## Elastic constant C12, elastic constant C44, minimum optical phonon frequency and density calculated for crystals of space group R3

Here we turn to 18 crystals of space group R3, whose elastic constant C12, elastic constant C44, minimum optical phonon frequency and density were calculated with MACE-MPA-0. All calculations were made in MACE 0.3.16, and the table below sets out the results.

| crystal | C12 (GPa) | C44 (GPa) | min. optical phonon at Γ (cm⁻¹) | density (g/cm³) |
|---|---|---|---|---|
| Ir4Si3Ge | 206 | 84.52 | 94.6 | 14.176 |
| Ti3VO6 | 168 | 66.64 | 128.2 | 4.512 |
| Ni3IrSi4 | 152 | 63.46 | 102.0 | 8.418 |
| YAl3O6 | 151 | 88.62 | 160.4 | 4.462 |
| HfAl2SnO6 | 144 | 48.74 | 102.6 | 6.687 |
| Lu2MgHfO6 | 125 | 76.07 | 112.2 | 8.528 |
| Mg2ZrTiO6 | 123 | 68.58 | 186.5 | 4.160 |
| MgCdSn2O6 | 121 | 42.42 | 115.9 | 6.241 |
| ZnSiBi2O6 | 113 | 24.01 | 87.0 | 8.415 |
| Pd3PtSi4 | 109 | 16.49 | 72.2 | 9.065 |
| LaYAl2O6 | 105 | 41.20 | 123.8 | 5.210 |
| Si5Ge2SnC4 | 92 | 44.04 | 95.2 | 4.275 |
| NaNb2AgO6 | 85 | 25.89 | 67.9 | 5.387 |
| KNaTaNbO6 | 84 | 22.08 | 118.8 | 4.877 |
| ScAl2GaS6 | 75 | 32.86 | 104.8 | 3.201 |
| Sc2AlGaSe6 | 35 | 22.95 | 67.0 | 4.638 |
| Na3NbH6O7 | 25 | 19.60 | 112.7 | 2.604 |
| Pt3PO4F3 | 15 | 26.47 | 46.2 | 6.425 |

The elastic constant C12 tends to follow the elastic constant C44. Crystals whose elastic constant C44 is higher mostly show a higher elastic constant C12, though not in every case. Compare Pt3PO4F3 with Pd3PtSi4. The elastic constant C44 is 26.47 GPa for Pt3PO4F3 and 16.49 GPa for Pd3PtSi4, so that of Pt3PO4F3 is higher. Even so, the elastic constant C12 of Pt3PO4F3, 15 GPa, is lower than that of Pd3PtSi4, 109 GPa. The comparison of Lu2MgHfO6 with Ni3IrSi4 likewise runs against the trend. The elastic constant C44 of Lu2MgHfO6 is higher (76.07 GPa versus 63.46 GPa), but its elastic constant C12 of 125 GPa is lower than the 152 GPa of Ni3IrSi4. The highest elastic constant C44 in the table belongs to YAl3O6 (88.62 GPa), the lowest to Pd3PtSi4 (16.49 GPa). It is useful to split the table. The 3 crystals that contain sodium average 22.52 GPa in elastic constant C44, while the others average 49.80 GPa.